Computed ionisation energy, electron affinity and band gap for a set of films with (001) faces

The table lists the ionisation energy, electron affinity and band gap of 9 films with (001) faces, calculated with MS2 in VASP 6.6.1. Relaxation of the structures was done first, with r2SCAN.

\begin{tabular}{lrrrrr}
\hline
crystal & crystal structure & film & ionisation energy (eV) & electron affinity (eV) & band gap (eV) \\
\hline
Ta2O5(001) & C2/c & 8.0 Å & 8.479 & 5.28 & 3.2 \\
GeSnO4(001) & I4\_1/a & 5.4 Å & 7.977 & 6.19 & 1.8 \\
ZnWO4(001) & P2/c & 12.3 Å & 7.855 & 4.98 & 2.9 \\
ZrGeO4(001) & I4\_1/a & 5.3 Å & 7.531 & 3.49 & 4.0 \\
BiPO4(001) & Cmcm & 10.8 Å & 7.355 & 3.25 & 4.1 \\
HfO2(001) & Pbca & 15.1 Å & 7.323 & 3.77 & 3.5 \\
CaI2(001) & Pnnm & 13.7 Å & 6.345 & 2.14 & 4.2 \\
RbCl(001) & rock salt & 16.7 Å & 6.202 & 0.83 & 5.4 \\
TaVO5(001) & P2\_1/m & 12.4 Å & 5.991 & 5.24 & 0.7 \\
\hline
\end{tabular}

Electron affinity and band gap tend to move in opposite directions in this table. The tendency fails for Ta2O5(001) and ZnWO4(001). Although Ta2O5(001) has the larger electron affinity (5.28 eV against 4.98 eV), its band gap is larger (3.2 eV against 2.9 eV). The electron affinity hardly separates Ta2O5(001) (5.28 eV) from TaVO5(001) (5.24 eV). Their band gap does: 3.2 eV against 0.7 eV.